Bulk modulus, shear modulus and elastic constant C11 computed for crystals that contain vanadium

Below you will find 18 crystals that contain vanadium, each with its bulk modulus, shear modulus and elastic constant C11 as calculated in the unnamed code with PBEsol.

```
crystal,bulk modulus (GPa),shear modulus (GPa),C11 (GPa)
VW3N4 (P-6m2),390.4,210.61,691
Ti2VCN2 (I4/mmm),302.7,203.16,599
HfVWC3 (P3m1),313.3,195.94,555
TaVN2 (P-6),318.1,181.21,537
HfV3CN3 (P4mm),286.4,165.30,536
VMoC (P3m1),261.5,154.56,517
ZrTiVN3 (I4mm),279.2,157.10,512
ZrTiVN3 (P3m1),293.2,173.48,499
VMo3 (Fm-3m),263.2,113.39,471
NbV5C3 (P31m),230.8,80.67,451
VAl2Mo5 (P-4m2),230.8,127.28,448
VFeRu2 (Heusler),253.1,108.47,360
TiV3Al2C2 (P3m1),173.8,134.12,346
V7Rh (Im-3m),217.7,46.64,345
V3CdN (Pm-3m),212.7,51.11,268
V3Cu2 (I4/mmm),190.8,73.17,267
VAu3 (P4/mmm),167.6,44.06,212
SrVP2 (I4/mmm),84.2,40.26,118
```

- The elastic constant C11 and the bulk modulus mostly move together in this table, with a higher elastic constant C11 usually meaning a higher bulk modulus.
- The tendency does not hold for Ti2VCN2 and TaVN2. Although Ti2VCN2 has a higher elastic constant C11 (599 GPa against 537 GPa), its bulk modulus (302.7 GPa) is lower than that of TaVN2 (318.1 GPa).
- Of the crystals in the table, VW3N4 has the highest elastic constant C11 (691 GPa) and SrVP2 the lowest elastic constant C11 (118 GPa).